All values below come from PBEsol calculations in VASP 6.6.1 and give the shear modulus, Poisson's ratio and lattice parameter b of 7 crystals of space group I2_12_12_1 that contain arsenic.

\begin{tabular}{lrrr}
\hline
crystal & shear modulus (GPa) & Poisson's ratio & b (Å) \\
\hline
AsNO & 25 & 0.23 & 5.1278 \\
AlGaAsP & 45 & 0.26 & 5.5643 \\
AlGaBiAs & 30 & 0.27 & 6.0153 \\
CdAsP & 24 & 0.29 & 7.5442 \\
CdSiSbAs & 27 & 0.30 & 6.1547 \\
MgSiSbAs & 22 & 0.31 & 6.2400 \\
MgGeSbAs & 20 & 0.31 & 6.2727 \\
\hline
\end{tabular}

Crystals with a higher Poisson's ratio tend to have a larger lattice parameter b as well. Not every pair follows the rule. The Poisson's ratio of MgSiSbAs is higher than that of CdAsP, 0.31 against 0.29, yet its lattice parameter b, 6.2400 Å, is smaller than that of CdAsP, 7.5442 Å. Of all entries, CdAsP has the largest lattice parameter b, 7.5442 Å, and AsNO the smallest, 5.1278 Å.